## Results for crystals of space group P2/m that contain nitrogen: density, minimum direct gap and lattice parameter a

The table lists the density, minimum direct gap and lattice parameter a of 8 crystals of space group P2/m that contain nitrogen, as calculated at the PBEsol level with VASP 6.6.1.

| crystal | density (g/cm³) | minimum direct gap (eV) | a (Å) |
|---|---|---|---|
| Al5InN6 | 5.1 | 3.5 | 5.1105 |
| ScGaN2 | 5.7 | 1.1 | 5.3489 |
| Li4LaNbN4 | 4.7 | 0.9 | 5.4338 |
| Y5InN6 | 6.3 | 0.6 | 5.9175 |
| Y2ScGaN4 | 5.8 | 0.4 | 5.6814 |
| YSc4InN6 | 5.4 | 0.4 | 5.5730 |
| YScGaInN4 | 6.4 | 0.3 | 5.6464 |
| Y6ScGaN8 | 5.9 | 0.2 | 5.8647 |

The lattice parameter a and the minimum direct gap are found to change in opposite directions in most cases. A departure from this tendency is seen for Y5InN6 and YScGaInN4. Although the lattice parameter a of Y5InN6 (5.9175 Å) is larger than that of YScGaInN4 (5.6464 Å), its minimum direct gap is larger, at 0.6 eV against 0.3 eV. The largest minimum direct gap in the table is found for Al5InN6 (3.5 eV), and the smallest for Y6ScGaN8 (0.2 eV). The 5 crystals that contain yttrium have a mean minimum direct gap of 0.4 eV, while the mean for the others is 1.8 eV.